# Calculated lattice parameter c and minimum direct gap for crystals of space group R-3c that contain oxygen

For 14 crystals of space group R-3c that contain oxygen, lattice parameter c and minimum direct gap were calculated with SCAN using VASP 6.6.1. The results are listed below.

| crystal | c (Å) | minimum direct gap (eV) |
|---|---|---|
| LaAlO3 | 13.0847 | 4.529 |
| ScBO3 | 15.2598 | 4.852 |
| Cs6Br4O | 17.4575 | 2.242 |
| MgCO3 | 14.8190 | 6.341 |
| LuScO3 | 14.4704 | 3.470 |
| LaScO3 | 13.8645 | 4.663 |
| Ga2O3 | 13.4726 | 3.657 |
| NaNO3 | 15.9626 | 3.796 |
| Al2O3 | 12.9624 | 7.191 |
| LaLuO3 | 14.3902 | 4.478 |
| LuYO3 | 14.2154 | 3.641 |
| LiNbO3 | 13.7802 | 2.852 |
| ZnCO3 | 14.8398 | 5.276 |
| In2O3 | 14.5774 | 1.752 |

Values of minimum direct gap range from 1.752 eV for In2O3 to 7.191 eV for Al2O3. Knowing minimum direct gap gives no clear indication of lattice parameter c for these crystals.